**Point defects in crystals that contain nitrogen, calculated maximum gap near the Fermi level and maximum atomic spin moment**

Below are maximum gap near the Fermi level and maximum atomic spin moment of 12 point defects in crystals that contain nitrogen, all computed with PBE in CP2K 2026.2. Structures were relaxed beforehand with PBEsol.

| crystal | crystal structure | defect | max. gap near the Fermi level (eV) | max. spin moment of an atom (μB) |
|---|---|---|---|---|
| Ge3Sn3N8 | Pm | Ge vacancy (site 1 of 3), cell of 27 atoms | 0.2 | 1.1 |
| GaInN2 | P3m1 | Ga vacancy (site 2 of 2), cell of 31 atoms | 0.2 | 0.8 |
| LaBN2 | P-1 | B interstitial, cell of 25 atoms | 0.5 | 0.4 |
| SiGe5N8 | I-4 | N vacancy (next to 2 Ge and 1 Si), cell of 27 atoms | 0.7 | 0.4 |
| SiGeN2O | P2_1 | 12.5% S | 1.5 | 0.6 |
| Al5GaN6 | P31m | N interstitial, cell of 37 atoms | 1.7 | 0.7 |
| Sr2NCl | R-3m | Sr vacancy, +1% biaxial strain in the (0001) plane, cell of 27 atoms | 1.9 | 0.7 |
| Al2GaN3 | P3m1 | Hg-doped, cell of 48 atoms | 2.2 | 0.3 |
| Ge2SiN4 | I-42d | Al-doped, cell of 28 atoms | 2.6 | 0.1 |
| Si3N4 | P31c | N vacancy (site 4 of 4), cell of 27 atoms | 2.7 | 0.3 |
| Si3Ge3N8 | Cc | Ge vacancy (site 3 of 3), cell of 27 atoms | 2.9 | 0.0 |
| Li2PNO2 | Cmc2_1 | Ge-doped, cell of 36 atoms | 5.3 | 0.4 |

A larger maximum gap near the Fermi level tends to go with a smaller maximum atomic spin moment. Against this tendency, the maximum gap near the Fermi level of the Sr vacancy in Sr2NCl exceeds that of the B interstitial in LaBN2 (1.9 eV against 0.5 eV), while its maximum atomic spin moment is larger: 0.7 μB against 0.4 μB.